Below are 11 crystals that contain hafnium with their densities of states near the Fermi level. The values come from PBEsol calculations run in Quantum ESPRESSO. Relaxation of the structures was done earlier, using LDA. The mean atomic mass is not a calculated result. It follows from the chemical formula.

| crystal | structure | DOS within 0.2 eV of the Fermi level (states/eV per atom) | mean atomic mass (u) |
|---|---|---|---|
| HfTa3Si4 | Pmm2 | 0.408 | 104 |
| Hf2Cu | I4/mmm | 0.485 | 140 |
| Hf2Mo2C3N | R3m | 0.332 | 75 |
| HfVW2N2 | P4mm | 0.411 | 104 |
| Zr2Hf2C3N | R3m | 0.160 | 74 |
| Hf5Nb3 | Pm | 1.131 | 146 |
| HfTi2N2O | I4mm | 0.463 | 53 |
| Hf3MoN2 | Imm2 | 0.513 | 110 |
| HfCrW2N2 | P4mm | 0.348 | 104 |
| HfN | rock salt | 0.294 | 96 |
| Hf5CN4 | R-3m | 0.272 | 96 |

- At one end of the density of states near the Fermi level column stands Hf5Nb3 with 1.131 states/eV per atom. At the other end stands Zr2Hf2C3N with 0.160 states/eV per atom.
- Crystals with a higher density of states near the Fermi level tend to have a higher mean atomic mass as well.
- Compare HfTi2N2O with HfN. With 0.463 states/eV per atom against 0.294 states/eV per atom, HfTi2N2O has the higher density of states near the Fermi level. Its mean atomic mass, however, is lower, at 53 u against 96 u.
- Crystals that contain nitrogen, 8 in all, average 0.349 states/eV per atom in density of states near the Fermi level, against 0.675 states/eV per atom for the rest.